The table below lists the longitudinal speed of sound, elastic constant C11 and minimum optical phonon frequency of 10 crystals of space group P-43m. All values were calculated with SevenNet-l3i5 using SevenNet.

| crystal | longitudinal speed of sound (km/s) | C11 (GPa) | min. optical phonon at Γ (cm⁻¹) |
|---|---|---|---|
| Sc3GaN4 | 7.4 | 188.21 | 187.9 |
| Al4P3N | 7.8 | 135.38 | 144.4 |
| Y3GaN4 | 5.8 | 147.19 | 141.4 |
| CaZn3O4 | 5.6 | 129.88 | 132.7 |
| SiSn3C4 | 6.2 | 192.98 | 130.3 |
| Na3CaLaSe4 | 4.0 | 50.07 | 52.4 |
| Na3CaBiSe4 | 3.2 | 40.57 | 44.9 |
| Na3CaYSe4 | 3.9 | 46.24 | 39.0 |
| Na3CaLuSe4 | 3.6 | 46.11 | 34.5 |
| AlIn3Bi4 | 2.6 | 41.12 | 19.3 |

The longitudinal speed of sound and the minimum optical phonon frequency are broadly related in the same sense, a higher longitudinal speed of sound usually going with a higher minimum optical phonon frequency. The tendency does not hold for Al4P3N and Sc3GaN4. Here Al4P3N has the higher longitudinal speed of sound (7.8 km/s, against 7.4 km/s for Sc3GaN4), but its minimum optical phonon frequency, 144.4 cm⁻¹, is lower than the 187.9 cm⁻¹ found for Sc3GaN4.